The table lists the minimum optical phonon frequency and formation energy of 12 crystals of space group I4_1/amd that contain oxygen, calculated with PBEsol in Quantum ESPRESSO 7.5.

| crystal | min. optical phonon at Γ (cm⁻¹) | formation energy (eV/atom) |
|---|---|---|
| GeO2 | 192.03 | -1.67 |
| LiGaO2 | 172.80 | -2.03 |
| MgZnO2 | 157.04 | -2.08 |
| LiScO2 | 149.99 | -3.09 |
| ZrSiO4 | 128.34 | -3.25 |
| ScPO4 | 116.36 | -3.02 |
| YPO4 | 110.21 | -3.14 |
| ZrTiO4 | 102.26 | -3.25 |
| BiVO4 | 73.69 | -2.02 |
| MgCrO4 | 65.23 | -2.13 |
| SrCrO4 | 58.09 | -2.47 |
| ScSbO4 | 45.19 | -2.13 |

LiGaO2 and BiVO4 have nearly the same formation energy, -2.03 eV/atom and -2.02 eV/atom, but clearly different minimum optical phonon frequencies: 172.80 cm⁻¹ and 73.69 cm⁻¹. The minimum optical phonon frequency does not follow the formation energy in any clear way here.